The table below lists band gap and effective hole mass for 6 crystals that contain lithium, calculated with LDA in VASP. Geometries come from an earlier relaxation with PBE. Mean atomic mass comes from the formula alone, not from the calculations.

| crystal | structure | band gap (eV) | hole mass (mₑ) | mean atomic mass (u) |
|---|---|---|---|---|
| Li2TaPO6 | R-3 | 3.4 | 3.4 | 32.18 |
| Na5LiS6 | Amm2 | 0.6 | 1.0 | 26.19 |
| Li2TaSbO6 | R-3 | 2.8 | 2.2 | 41.26 |
| LiInAg6O4 | R-3m | 0.7 | 0.6 | 69.41 |
| Li2TaNbO6 | R-3 | 2.7 | 1.8 | 38.37 |
| Li2TaNbS6 | R3 | 0.8 | 0.7 | 48.01 |

In most cases, the crystal with the larger effective hole mass also has the larger band gap. Na5LiS6 and LiInAg6O4 do not fit the tendency. The effective hole mass of Na5LiS6 is larger (1.0 mₑ against 0.6 mₑ), while its band gap is smaller (0.6 eV against 0.7 eV). The effective hole mass of Li2TaPO6 is the largest in the set (3.4 mₑ), and that of LiInAg6O4 is the smallest (0.6 mₑ).